Table of minimum direct gap, ionisation energy and electron affinity for films that contain germanium

This log entry collects the minimum direct gap, ionisation energy and electron affinity of 17 films that contain germanium, calculated at the PBE level in GPAW 26.7.0.

| crystal | crystal structure | film | minimum direct gap (eV) | ionisation energy (eV) | electron affinity (eV) |
|---|---|---|---|---|---|
| Ge2SnN4(010) | P2_1/m | 8.1 Å | 0.18 | 5.78 | 5.595 |
| SiGe5C2(11-20) | – | 7 Å, Si at the surface | 0.47 | 4.68 | 4.455 |
| HfGeTe4(110) | Cmc2_1 | 11.5 Å | 0.59 | 4.76 | 4.239 |
| SiGeSn2(001) | C2/m | 15.0 Å, H-capped | 0.24 | 4.44 | 4.197 |
| Ge2SnPb(11-20) | R3m | 4.5 Å | 0.81 | 4.40 | 4.125 |
| Ge2SnPb3C2(11-20) | P3m1 | 4.1 Å | 0.55 | 4.53 | 4.044 |
| Ge2TeS(010) | Cm | 8.1 Å | 1.13 | 4.94 | 3.996 |
| GeSnH(110) | – | 9 Å, H-capped, H at the surface | 0.57 | 4.53 | 3.960 |
| GeSn(010) | P2_1/m | 8.8 Å, H-capped | 0.57 | 4.53 | 3.959 |
| GePbSe2(110) | P4/mmm | 9.0 Å | 0.51 | 4.45 | 3.937 |
| Ge2Sb2Te5(010) | Cm | 6.1 Å | 0.76 | 4.55 | 3.804 |
| Si2Ge(001) | C2/m | 19.2 Å, H-capped | 0.84 | 4.47 | 3.714 |
| Ge3Sn(100) | Pmn2_1 | 8.4 Å, H-capped | 1.18 | 4.74 | 3.563 |
| SiGe(010) | Imm2 | 11.9 Å, H-capped | 1.05 | 4.52 | 3.475 |
| CsGeBr2Cl(010) | Cm | 16.0 Å | 2.29 | 5.69 | 3.407 |
| Li4SiGeS6(010) | Cm | 5.9 Å | 2.49 | 5.75 | 3.351 |
| Si2GeSn(11-20) | R3m | 4.1 Å, H-capped | 1.98 | 5.04 | 3.097 |

Crystals with a larger minimum direct gap tend to have a smaller electron affinity, though not in every case. An exception is Ge2SnPb(11-20) against GePbSe2(110). Its minimum direct gap is larger (0.81 eV against 0.51 eV), yet its electron affinity is larger (4.125 eV against 3.937 eV). At the top of the range sits Ge2SnN4(010), with an electron affinity of 5.595 eV. Si2GeSn(11-20) is at the bottom with 3.097 eV.